# Minimum direct gaps computed for crystals of two elements

Calculated values of minimum direct gaps for 14 crystals of two elements follow. Method: HSE06, program: Quantum ESPRESSO. Before the calculations, each structure was relaxed using r2SCAN. The mean atomic mass is derived from the composition alone, not from the calculations.

| crystal | structure | minimum direct gap (eV) | mean atomic mass (u) |
|---|---|---|---|
| ZnP4 | P2_1/c | 0.89 | 37.86 |
| SrB6 | Pm-3m | 0.46 | 21.78 |
| P3N5 | Imm2 | 4.89 | 20.37 |
| SiO2 | rutile | 7.62 | 20.03 |
| BeO | P4_2/mnm | 9.08 | 12.51 |
| NaI | rock salt | 4.57 | 74.95 |
| NaF | rock salt | 8.66 | 20.99 |
| TiO2 | Pbcn | 4.19 | 26.62 |
| CaF2 | Pnnm | 8.91 | 26.02 |
| CsAu | CsCl type | 1.93 | 164.94 |
| Sc2S3 | C2/m | 2.29 | 37.22 |
| Mg3P2 | P-3m1 | 2.67 | 26.97 |
| MgO | P4_2/mnm | 5.03 | 20.15 |
| AgBr | rock salt | 3.55 | 93.89 |

- BeO has the largest minimum direct gap in the table, 9.08 eV, and SrB6 the smallest, 0.46 eV.
- Where the mean atomic mass is higher, the minimum direct gap is usually smaller.
- Counterexample: NaI, mean atomic mass 74.95 u, minimum direct gap 4.57 eV, against SrB6, mean atomic mass 21.78 u, minimum direct gap 0.46 eV. The mean atomic mass is higher for NaI, the minimum direct gap larger.
- For the remaining entries the mean minimum direct gap is 3.88 eV, against 6.48 eV for the 4 that contain oxygen.